# Overview of crystals of three elements with calculated formation energy and volume per atom

Below are 14 crystals of three elements, each with its formation energy and volume per atom as calculated with PET-MAD-S 1.6 in UPET.

```
crystal       structure  formation energy (eV/atom)  volume per atom (Å³)
GeSn2C           Pmn2_1                        0.53                  21.5
CuSbN2            I-42d                        0.50                  13.2
CuAu2Pt3           C2/m                       -0.04                  15.4
CuPd2Sn           P-6m2                       -0.13                  18.0
InAuSe2             R3m                       -0.20                  22.8
GaIn2Sb3           Imm2                       -0.23                  32.9
AgAuCl2            R-3m                       -0.25                  21.2
In5SbP4            Imm2                       -0.32                  27.3
GaIn3As4           Pmm2                       -0.38                  27.0
LiSbS2           P4/mmm                       -0.72                  19.9
Nb4As3P              C2                       -0.86                  17.2
HfPtSi     half-Heusler                       -1.09                  18.6
Mg5Te3Se2          R-3m                       -1.15                  23.9
Hf2CN              Pmmn                       -1.60                  12.1
```

GaIn2Sb3 has the largest volume per atom in the table, at 32.9 Å³, and Hf2CN the smallest, at 12.1 Å³. We find no clear link between the formation energy and the volume per atom in this set. The 4 crystals that contain indium have a mean volume per atom of 27.5 Å³, the others a mean of 18.1 Å³.